### Density and effective electron mass for crystals of three elements

Below you will find 12 crystals of three elements, each with its density and effective electron mass. These numbers were calculated, not measured: the method is LDA, and the program is CP2K 2026.2.

| crystal | structure | density (g/cm³) | electron mass (mₑ) |
|---|---|---|---|
| Ti3GeO8 | R3m | 2.10 | 1.20 |
| KMgP | P4/nmm | 2.19 | 0.18 |
| Si14GeSn | P-4m2 | 2.98 | 0.27 |
| B5P3N2 | R3m | 3.19 | 0.41 |
| Sc2AlN3 | I-4m2 | 3.50 | 0.63 |
| Mg3GeO4 | Cm | 4.14 | 0.40 |
| V2Zn2O7 | C2/m | 4.48 | 1.29 |
| Ga3AsP2 | Cm | 4.67 | 0.16 |
| Y3GaN4 | P-43m | 5.18 | 0.27 |
| AlGaO3 | R3c | 5.40 | 0.35 |
| La2I3Br3 | Amm2 | 5.69 | 0.89 |
| TiNiGe | half-Heusler | 7.05 | 0.88 |

For this set of crystals, there is no clear link between the effective electron mass and the density. Of all the crystals in the table, TiNiGe has the highest density, 7.05 g/cm³, and Ti3GeO8 has the lowest, 2.10 g/cm³.

As a rule, LDA gives slightly smaller volumes than measured. The densities are then slightly higher than measured.